### Calculated values of electron affinity, surface energy, ionisation energy and minimum direct gap for films with (100) faces

We calculated the electron affinity, surface energy, ionisation energy and minimum direct gap of 7 films with (100) faces with PBEsol+D3 in SIESTA. The table reports the results.

```
crystal        crystal structure    film  electron affinity (eV)  surface energy (J/m²)  ionisation energy (eV)  minimum direct gap (eV)
HgCdTe2(100)              Pmn2_1   9.2 Å                   3.652                   0.36                    5.18                    1.531
BaIF(100)                 P4/nmm   4.6 Å                   1.382                   0.40                    6.19                    4.811
Hg5TeSe4(100)              I-4m2   6.6 Å                   4.282                   0.42                    5.16                    0.877
CaCdF4(100)                 Pmmn   5.8 Å                   2.785                   0.91                    6.56                    3.773
MgF2(100)                 rutile  11.7 Å                   2.925                   1.03                    9.24                    6.473
K2Zn6O7(100)            P4_2/mnm  10.8 Å                   3.937                   1.13                    5.16                    1.224
Zn2CdO3(100)              Cmc2_1  10.1 Å                   5.241                   1.52                    6.29                    1.051
```

The electron affinity mostly falls as the minimum direct gap rises. Compare MgF2(100) with BaIF(100). The minimum direct gap is 6.473 eV for MgF2(100) and 4.811 eV for BaIF(100). The electron affinity, however, is 2.925 eV for MgF2(100) and 1.382 eV for BaIF(100), so it is larger for MgF2(100). For the 3 crystals that contain fluorine, the mean minimum direct gap is 5.019 eV. It is 1.171 eV for all other crystals.